### Summary of elastic constant C13 and c-axis Drude plasma energy for crystals of space group I4/mmm that contain nitrogen

Calculated values of elastic constant C13 and c-axis Drude plasma energy are given below for 15 crystals of space group I4/mmm that contain nitrogen. All were obtained with PBEsol in the unnamed code.

\begin{tabular}{lrr}
\hline
crystal & C13 (GPa) & c-axis Drude plasma energy (eV) \\
\hline
Nb2VCN2 & 88.90 & 5.078 \\
Hf3C2N & 108.24 & 5.567 \\
Zr2HfCN2 & 108.60 & 5.929 \\
Zr3C2N & 108.76 & 5.242 \\
Zr2VN3 & 109.76 & 3.269 \\
Zr3CN2 & 110.74 & 5.256 \\
Zr2HfN3 & 110.91 & 6.727 \\
HfTi2N3 & 114.23 & 3.777 \\
Nb3CN2 & 118.92 & 7.413 \\
HfTi2CN2 & 120.53 & 6.511 \\
TiNb2CN2 & 124.45 & 3.239 \\
Ti2MoCN2 & 127.23 & 3.048 \\
Ti3C2N & 128.03 & 5.320 \\
Nb2MoCN2 & 139.60 & 6.841 \\
Ti2MoN3 & 141.14 & 5.803 \\
\hline
\end{tabular}

A clear connection between the elastic constant C13 and the c-axis Drude plasma energy is not apparent in these data. A similar elastic constant C13 does not imply a similar c-axis Drude plasma energy: Zr2HfCN2 and Zr2VN3, with 108.60 GPa and 109.76 GPa, have a c-axis Drude plasma energy of 5.929 eV and 3.269 eV, respectively. Each step down the group lowers the elastic constant C13, as the series Ti3C2N 128.03 GPa, Zr3C2N 108.76 GPa, Hf3C2N 108.24 GPa shows.